# Volume per atom and density of states near the Fermi level of crystals of space group P-62m

The volume per atom and density of states near the Fermi level of 6 crystals of space group P-62m were calculated with r2SCAN+rVV10 in VASP and are gathered in the table that follows.

```
crystal      volume per atom (Å³)  DOS within 0.2 eV of the Fermi level (states/eV per atom)
ScRhGe                     16.369                                                       0.36
ScRuGe                     16.084                                                       0.27
ScCuGe                     16.066                                                       0.15
ScNiGe                     15.264                                                       0.56
Ti3Ir3Si2Ge                14.726                                                       0.58
Pt2Si                      14.502                                                       0.19
```

The largest volume per atom in the set belongs to ScRhGe (16.369 Å³), and the smallest belongs to Pt2Si (14.502 Å³). Whatever the density of states near the Fermi level, the volume per atom varies without any evident dependence on it in this set.